Lattice parameter a, maximum zone-centre phonon frequency without LO shift and density for crystals with the Heusler structure

This table holds calculated lattice parameter a, maximum zone-centre phonon frequency without LO shift and density for 11 crystals with the Heusler structure. The calculations used MACE-MPA-0 as implemented in MACE 0.3.16. The column of mean atomic mass comes from the chemical formula alone.

| crystal | a (Å) | max. phonon at Γ, no LO shift (cm⁻¹) | density (g/cm³) | mean atomic mass (u) |
|---|---|---|---|---|
| Li2LaAl | 6.955 | 304.32 | 3.55 | 44.94 |
| Li2CuSb | 6.350 | 315.57 | 5.17 | 49.80 |
| ZrFe2C | 5.662 | 238.76 | 7.86 | 53.73 |
| LiGa2Pd | 6.182 | 323.44 | 7.11 | 63.20 |
| MgAlRh2 | 6.116 | 320.69 | 7.46 | 64.28 |
| LiGa2Au | 6.416 | 275.62 | 8.64 | 85.84 |
| NiPd2Sn | 6.276 | 175.79 | 10.48 | 97.56 |
| TaZn2Ru | 6.178 | 210.31 | 11.63 | 103.19 |
| MnW2Si | 6.031 | 276.77 | 13.65 | 112.68 |
| GaCoRe2 | 6.019 | 196.07 | 15.26 | 125.27 |
| Ba2AgSb | 8.433 | 90.48 | 5.59 | 126.07 |

Range of the maximum zone-centre phonon frequency without LO shift: from 90.48 cm⁻¹ for Ba2AgSb to 323.44 cm⁻¹ for LiGa2Pd. Where the mean atomic mass is higher, the maximum zone-centre phonon frequency without LO shift is usually lower. Compare LiGa2Pd and Li2LaAl: mean atomic mass 63.20 u against 44.94 u, maximum zone-centre phonon frequency without LO shift 323.44 cm⁻¹ against 304.32 cm⁻¹. Despite the higher mean atomic mass, LiGa2Pd has the higher maximum zone-centre phonon frequency without LO shift. Likewise, MgAlRh2 has a higher mean atomic mass than ZrFe2C (64.28 u, 53.73 u), and still its maximum zone-centre phonon frequency without LO shift of 320.69 cm⁻¹ is higher than the 238.76 cm⁻¹ found for ZrFe2C.